### Maximum shift of a host atom and defect formation energy of point defects in crystals that contain carbon

For 12 point defects in crystals that contain carbon, the table gives the maximum shift of a host atom and defect formation energy. These are calculated values, obtained with PET-MAD-S 1.6 in UPET.

| crystal | crystal structure | defect | max. shift of a host atom (Å) | defect formation energy (eV) |
|---|---|---|---|---|
| Si2Ge2SnC | P3m1 | Ge-on-C antisite, cell of 24 atoms | 0.41 | −0.601 |
| Si2GeSnC2 | Cm | C vacancy (next to 3 Si and 1 Sn), cell of 35 atoms | 0.48 | 1.761 |
| TaNbC | P3m1 | Ta-on-Nb antisite, cell of 27 atoms | 0.01 | −0.148 |
| Nb2W2CN3 | Pm | H interstitial, cell of 25 atoms | 0.07 | 0.863 |
| Hf4CN3 | Cmmm | N vacancy (site 1 of 2), cell of 31 atoms | 0.02 | 3.389 |
| VAlC2 | P3m1 | C vacancy (next to 1 Al and 3 V), cell of 31 atoms | 0.09 | 0.065 |
| Si7C | P-4m2 | C vacancy, cell of 31 atoms | 0.33 | 1.007 |
| SiGe2C | P-4m2 | Ge-on-Si antisite, cell of 32 atoms | 0.03 | 0.098 |
| TaSiC2 | P6_3mc | Si-on-C antisite (next to 1 Si and 3 Ta), cell of 32 atoms | 0.64 | 3.873 |
| TiSi4C5 | R3m | C interstitial, cell of 41 atoms | 0.42 | 2.079 |
| Zr2InC | P6_3/mmc | In vacancy, cell of 31 atoms | 0.04 | 2.623 |
| Ti8C5 | R-3m | C vacancy (site 3 of 3), cell of 25 atoms | 0.07 | −0.157 |

The maximum shift of a host atom ranges from 0.01 Å for the Ta-on-Nb antisite in TaNbC up to 0.64 Å for the Si-on-C antisite in TaSiC2. We find no clear connection between the defect formation energy and the maximum shift of a host atom of these crystals. Splitting the table in two, we find a mean maximum shift of a host atom of 0.39 Å for the 6 crystals that contain silicon and of 0.05 Å for the rest. The energies below are for neutral defects, with atoms exchanged with the pure elements.